Table of maximum shift of a host atom and outward shift of the neighbours for point defects in crystals that contain copper

The table lists maximum shift of a host atom and outward shift of the neighbours for 8 point defects in crystals that contain copper, calculated with SevenNet-l3i5 in SevenNet.

```
crystal    crystal structure                                                defect  max. shift of a host atom (Å)  mean outward shift of neighbours (Å)
Al6CuRu5                Cmmm            Ru vacancy (site 1 of 3), cell of 23 atoms                          0.065                                 0.017
TiCuW                   P3m1                    W-on-Ti antisite, cell of 27 atoms                          0.096                                 0.010
ZnCu2O4             I4_1/amd                   Cu-on-Zn antisite, cell of 28 atoms                          0.030                                -0.030
Mn6FeCu                 Pm-3                          Cu vacancy, cell of 31 atoms                          0.042                                -0.040
Al4CuPt                 R-3m    Pt-on-Al antisite (10-fold site), cell of 24 atoms                          0.278                                -0.066
ZrCuSi2               P4/nmm                          Zr vacancy, cell of 31 atoms                          0.156                                -0.102
AlCu3                  Fm-3m  Cu vacancy (next to 4 Al and 4 Cu), cell of 31 atoms                          0.162                                -0.126
Hf2FeCuO6                 R3                   Hf-on-Cu antisite, cell of 40 atoms                          0.261                                -0.209
```

Crystals with a larger outward shift of the neighbours mostly have a smaller maximum shift of a host atom. Compared with the Cu-on-Zn antisite in ZnCu2O4, the Ru vacancy in Al6CuRu5 has the larger outward shift of the neighbours (0.017 Å against -0.030 Å), yet its maximum shift of a host atom of 0.065 Å is larger than the 0.030 Å of the Cu-on-Zn antisite in ZnCu2O4. The largest maximum shift of a host atom belongs to the Pt-on-Al antisite in Al4CuPt, at 0.278 Å. The smallest maximum shift of a host atom belongs to the Cu-on-Zn antisite in ZnCu2O4, at 0.030 Å.